# Crystals that contain antimony: elastic constant C33, Young's modulus and elastic constant C13

The table below lists elastic constant C33, Young's modulus and elastic constant C13 for 9 crystals that contain antimony. All values were calculated with MACE-MPA-0 in MACE.

```
crystal     structure  C33 (GPa)  Young's modulus (GPa)  C13 (GPa)
Ba2AlSbO6      P4/mmm      171.4                  217.6       92.7
Ba2VSbO6       P4/mmm      178.9                  183.2       88.9
Lu3Sb2S         P-3m1      112.8                  102.1       55.0
AlNi2AuSb2        R3m      140.8                   83.0       80.3
La2AgIrSb2        R3m       66.9                   63.7       53.0
YCd4SbS2O2     P4/mmm      123.8                   52.3       31.3
In3SbAsP         P3m1       84.8                   50.1       31.4
Ga2In2Sb3N        R3m       98.3                   49.5       33.5
MgIn2SbP       P6_3mc       73.0                   39.4       37.0
```

The trend is positive. Crystals whose elastic constant C13 is higher usually show a higher Young's modulus. An exception: MgIn2SbP has a higher elastic constant C13 than YCd4SbS2O2 (37.0 GPa, 31.3 GPa), but a lower Young's modulus (39.4 GPa, 52.3 GPa).

The Young's modulus of Ba2AlSbO6 is the highest in the set (217.6 GPa). The Young's modulus of MgIn2SbP is the lowest (39.4 GPa). The 3 crystals that contain oxygen have a mean Young's modulus of 151.0 GPa. The others average 64.6 GPa.